**Films with (110) faces, calculated density of states near the Fermi level and work function**

For 8 films with (110) faces, the density of states near the Fermi level and work function given below were calculated with PBE, using GPAW. The crystal structures were relaxed beforehand with PBEsol, a different method from the one used for these values.

| crystal | crystal structure | film | DOS within 0.2 eV of the Fermi level (states/eV per atom) | work function (eV) |
|---|---|---|---|---|
| AlCo(110) | CsCl type | 12.0 Å | 0.50 | 4.9 |
| AlAuPt2(110) | – | 8 Å, Al at the surface | 0.42 | 4.9 |
| VBeOs4Si2(110) | – | 8 Å, V at the surface | 0.69 | 4.8 |
| NiCuSi(110) | half-Heusler | 9.5 Å | 0.47 | 4.7 |
| NiGe(110) | Pnma | 8.7 Å | 0.42 | 4.5 |
| TiWSi4(110) | F222 | 6.1 Å | 0.61 | 4.3 |
| In2Au(110) | – | 9 Å, Au at the surface | 0.40 | 4.3 |
| ScTaAlGa(110) | Pmm2 | 4.7 Å | 0.98 | 4.0 |

Among the crystals listed, the work function gives no clear indication of the density of states near the Fermi level.